For 11 crystals of space group R3m, we calculated mean nearest-neighbour distance, minimum optical phonon frequency and density with PET-OMAD-S, using UPET. The results are given in the following table.

```json
[
  {"crystal": "Mg3BeSeS3", "mean nearest-neighbour distance (Å)": 2.3296, "min. optical phonon at Γ (cm⁻¹)": 37, "density (g/cm³)": 2.521},
  {"crystal": "Si7C3", "mean nearest-neighbour distance (Å)": 1.9790, "min. optical phonon at Γ (cm⁻¹)": 100, "density (g/cm³)": 2.878},
  {"crystal": "Al2O3", "mean nearest-neighbour distance (Å)": 1.8702, "min. optical phonon at Γ (cm⁻¹)": 223, "density (g/cm³)": 3.711},
  {"crystal": "Mg3Cd4Se5S2", "mean nearest-neighbour distance (Å)": 2.5520, "min. optical phonon at Γ (cm⁻¹)": 20, "density (g/cm³)": 4.433},
  {"crystal": "NaMoSO", "mean nearest-neighbour distance (Å)": 2.2633, "min. optical phonon at Γ (cm⁻¹)": 165, "density (g/cm³)": 5.199},
  {"crystal": "Ga5Sb4As", "mean nearest-neighbour distance (Å)": 2.5842, "min. optical phonon at Γ (cm⁻¹)": 32, "density (g/cm³)": 5.533},
  {"crystal": "B2SbAs", "mean nearest-neighbour distance (Å)": 2.1156, "min. optical phonon at Γ (cm⁻¹)": 103, "density (g/cm³)": 5.771},
  {"crystal": "ZnCd4Te5", "mean nearest-neighbour distance (Å)": 2.7565, "min. optical phonon at Γ (cm⁻¹)": 22, "density (g/cm³)": 5.805},
  {"crystal": "ZnSiBiAs", "mean nearest-neighbour distance (Å)": 2.4548, "min. optical phonon at Γ (cm⁻¹)": 41, "density (g/cm³)": 6.122},
  {"crystal": "Li4Au2GePb", "mean nearest-neighbour distance (Å)": 2.6430, "min. optical phonon at Γ (cm⁻¹)": 39, "density (g/cm³)": 8.966},
  {"crystal": "HfCdAu2Sn2", "mean nearest-neighbour distance (Å)": 2.7790, "min. optical phonon at Γ (cm⁻¹)": 37, "density (g/cm³)": 11.370}
]
```

When the crystals are compared pairwise, the one with the larger mean nearest-neighbour distance mostly has the lower minimum optical phonon frequency. Not every pair follows the rule. For HfCdAu2Sn2 the mean nearest-neighbour distance is 2.7790 Å and for Mg3Cd4Se5S2 it is 2.5520 Å, yet the minimum optical phonon frequency of HfCdAu2Sn2 (37 cm⁻¹) is higher than that of Mg3Cd4Se5S2 (20 cm⁻¹). A further exception appears for NaMoSO and Si7C3. Here NaMoSO has a larger mean nearest-neighbour distance, 2.2633 Å compared with 1.9790 Å, but a minimum optical phonon frequency that is higher, 165 cm⁻¹ compared with 100 cm⁻¹. At the upper end of the minimum optical phonon frequency column stands Al2O3 with 223 cm⁻¹. At the lower end stands Mg3Cd4Se5S2 with 20 cm⁻¹.